## A table of crystals that contain niobium with volume per atom, formation energy and density

The table below has 12 crystals that contain niobium in it. The columns are volume per atom, formation energy and density. None of it is measured. It all comes from PBE runs in GPAW 26.7.0.

\begin{tabular}{lrrrr}
\hline
crystal & structure & volume per atom (Å³) & formation energy (eV/atom) & density (g/cm³) \\
\hline
TiTaNbIr9 & P4mm & 14.9 & -0.6685 & 19.1 \\
TaNb2VC2 & Cm & 13.4 & -0.5351 & 9.1 \\
HfTaNbC3 & I4mm & 11.6 & -0.7600 & 11.6 \\
HfNbGe2O8 & I-4 & 10.5 & -2.2335 & 7.2 \\
ZrNb5N6 & Cmmm & 10.9 & -1.1239 & 8.1 \\
TaNbP2 & Cm & 15.9 & -0.9985 & 8.7 \\
TaNbAs3P & Cm & 17.8 & -0.5475 & 8.2 \\
NbVCO & R3m & 10.6 & -1.2000 & 6.8 \\
Hf2Ta2NbC5 & Imm2 & 11.7 & -0.8008 & 12.3 \\
ScNb2AsS4 & P-3m1 & 19.8 & -0.8608 & 4.6 \\
Ti3Nb2VN6 & Amm2 & 9.8 & -1.3320 & 6.5 \\
TaNbVC2 & R3m & 12.1 & -0.5526 & 9.6 \\
\hline
\end{tabular}

For the formation energy, the two ends are TaNb2VC2 at −0.5351 eV/atom and HfNbGe2O8 at −2.2335 eV/atom. Put the formation energy next to the volume per atom. Mostly, when one goes up, so does the other. Here's an exception. The formation energy of TaNb2VC2, −0.5351 eV/atom, is higher than the −0.8608 eV/atom of ScNb2AsS4. Even so, the volume per atom of TaNb2VC2 is smaller: 13.4 Å³, where ScNb2AsS4 has 19.8 Å³. There are 7 crystals here that contain tantalum. On average their formation energy is −0.6947 eV/atom, against −1.3500 eV/atom for the remaining ones. Keep this in mind: some of these crystals exist only on paper. Calculations of this kind do not show which ones can be made.